Computed net spin moment per atom and formation energy for a set of crystals of four elements

The table below lists the net spin moment per atom and formation energy of 7 crystals of four elements, calculated with PBEsol in VASP. The column for mean atomic mass is derived from the chemical formulae rather than from the calculations.

| crystal | structure | mean atomic mass (u) | net moment per atom (μB) | formation energy (eV/atom) |
|---|---|---|---|---|
| Cr4InAuSe8 | F-43m | 82.3 | 0.9 | −0.44 |
| ScTi2BiO6 | R3 | 44.6 | 0.2 | −2.66 |
| MnCuSO | Cm | 41.6 | 0.0 | −0.75 |
| LiMn2NiSb2 | R3m | 69.8 | 1.4 | 0.01 |
| MnCrTeS | P3m1 | 66.6 | 0.2 | −0.22 |
| Al4Co3Ni2Ru3 | P2/m | 58.8 | 0.1 | −0.33 |
| Li3PdOs3O8 | R-3m | 55.1 | 0.2 | −0.93 |

The highest formation energy in the table belongs to LiMn2NiSb2, with 0.01 eV/atom. At the other end of the range lies ScTi2BiO6, with −2.66 eV/atom. In the majority of cases, the crystals of higher formation energy are also those of higher mean atomic mass. MnCrTeS and Cr4InAuSe8 go against this tendency. MnCrTeS has the higher formation energy of the two (−0.22 eV/atom against −0.44 eV/atom). Yet its mean atomic mass is lower: 66.6 u against 82.3 u. The mean formation energy is −1.45 eV/atom for the 3 entries that contain oxygen and −0.24 eV/atom for all other entries.

These calculations do not indicate whether each crystal can be produced. Some of the crystals considered exist only on paper.